## Calculated work function and density of states near the Fermi level of films with (100) faces

Here we collect 19 films with (100) faces and their work function and density of states near the Fermi level. Every value was calculated with PW91, using VASP. Before these calculations, all structures were relaxed with PBE.

\begin{tabular}{lrrrr}
\hline
crystal & crystal structure & film & work function (eV) & DOS within 0.2 eV of the Fermi level (states/eV per atom) \\
\hline
RuWO4(100) & Cmmm & 10.2 Å & 5.71 & 0.681 \\
Pd2Pt6Si3Ge(100) & – & 8 Å, Pd at the surface & 5.01 & 0.614 \\
WP(100) & – & 9 Å, P at the surface & 4.99 & 0.569 \\
PdSi(100) & Pnma & 11.2 Å & 4.89 & 0.418 \\
NiSi(100) & Pmmn & 9.0 Å & 4.81 & 0.394 \\
W3SbP2(100) & – & 9 Å, Sb at the surface & 4.78 & 0.631 \\
NiPdSiGe(100) & Pmn2\_1 & 5.2 Å & 4.50 & 0.422 \\
Ga2SiSn(100) & – & 11 Å, Si at the surface & 4.40 & 0.490 \\
Fe2Co5(100) & – & 8 Å, Fe at the surface & 4.33 & 1.268 \\
Ga2GeSn(100) & – & 11 Å, Ge at the surface & 4.25 & 0.489 \\
YNi2Si2(100) & I4/mmm & 6.0 Å & 4.21 & 0.694 \\
Fe3C(100) & – & 8 Å, Fe at the surface & 4.19 & 0.988 \\
CaNi2As2(100) & I4/mmm & 8.2 Å & 4.13 & 0.602 \\
Li5Al9In6(100) & – & 10 Å, In at the surface & 4.09 & 0.366 \\
LiAl3(100) & – & 10 Å, Al at the surface & 4.07 & 0.395 \\
Al5Bi2Sb3(100) & – & 14 Å, Bi at the surface & 4.05 & 0.442 \\
CaBe2Ge2(100) & P4/nmm & 8.1 Å & 4.05 & 0.254 \\
Ga2SnPb(100) & – & 11 Å, Pb at the surface & 3.93 & 0.556 \\
ZrBrCl(100) & P4/nmm & 11.6 Å & 3.86 & 0.898 \\
\hline
\end{tabular}

The work function ranges from 3.86 eV for ZrBrCl(100) up to 5.71 eV for RuWO4(100). We see no clear connection between the work function and the density of states near the Fermi level here. The mean work function is 5.16 eV for the 3 crystals that contain tungsten and 4.30 eV for all other crystals in the table.